For 9 crystals of space group P-6m2 that contain silicon, the table gives degree of spin polarisation near the Fermi level, density of states near the Fermi level, net spin moment per atom and volume per atom as calculated with PBE in VASP.

```
crystal,degree of spin polarisation (%),DOS within 0.2 eV of the Fermi level (states/eV per atom),net moment per atom (μB),volume per atom (Å³)
ErCo4Si,75.51,1.8,1.2,13.6
ScCo4Si,60.03,1.2,0.7,13.0
NdAuIrSi3,61.13,1.1,0.6,17.6
NdCoAuSi3,49.20,1.1,0.6,16.6
NdFeAuSi3,66.79,1.3,0.6,16.5
NdNiAuSi3,55.54,1.0,0.6,16.9
AlCo4Si,41.86,1.5,0.3,11.1
Ru4SiPb,30.23,1.4,0.2,15.4
YRu3SiSn,12.57,0.9,0.1,18.1
```

- On the whole, the crystals with a larger volume per atom are those with a lower density of states near the Fermi level, with some exceptions.
- Against the trend, the density of states near the Fermi level of Ru4SiPb (1.4 states/eV per atom) is higher than that of ScCo4Si (1.2 states/eV per atom), even though the volume per atom of Ru4SiPb is larger, 15.4 Å³ against 13.0 Å³.
- The volume per atom is largest for YRu3SiSn (18.1 Å³) and smallest for AlCo4Si (11.1 Å³).
- On average, the volume per atom is 13.6 Å³ for the 4 crystals that contain cobalt and 16.9 Å³ for the others.